The table below lists the Poisson's ratio and effective electron mass of 10 crystals that contain selenium, all calculated with PBE in Quantum ESPRESSO.

| crystal | structure | Poisson's ratio | electron mass (mₑ) |
|---|---|---|---|
| CdSe | zinc blende | 0.349 | 0.05 |
| ZnCd2TeSe2 | P3m1 | 0.330 | 0.06 |
| Zn2TeSe | P3m1 | 0.293 | 0.08 |
| Zn4Te3Se | P3m1 | 0.290 | 0.09 |
| ZnSe | zinc blende | 0.294 | 0.09 |
| BeCd2SeS2 | P3m1 | 0.335 | 0.16 |
| BaSeS | Cc | 0.333 | 0.32 |
| BeSe | zinc blende | 0.214 | 0.35 |
| Li4SeS | R-3m | 0.188 | 0.39 |
| VCu3SeS3 | R3m | 0.249 | 1.74 |

The highest Poisson's ratio belongs to CdSe, with 0.349, and the lowest Poisson's ratio to Li4SeS, with 0.188. There is a rough trend in the table: a higher Poisson's ratio mostly comes with a smaller effective electron mass. For BeCd2SeS2 and Zn2TeSe the rule breaks down. The Poisson's ratio is 0.335 for BeCd2SeS2 and 0.293 for Zn2TeSe, while the effective electron mass is 0.16 mₑ for BeCd2SeS2 and 0.08 mₑ for Zn2TeSe, so the effective electron mass of BeCd2SeS2 is larger. For the 3 entries that contain cadmium, the mean Poisson's ratio comes to 0.338. For all other entries it is 0.266. A calculation like this cannot show whether each crystal can be made, and a few of them are known only on paper.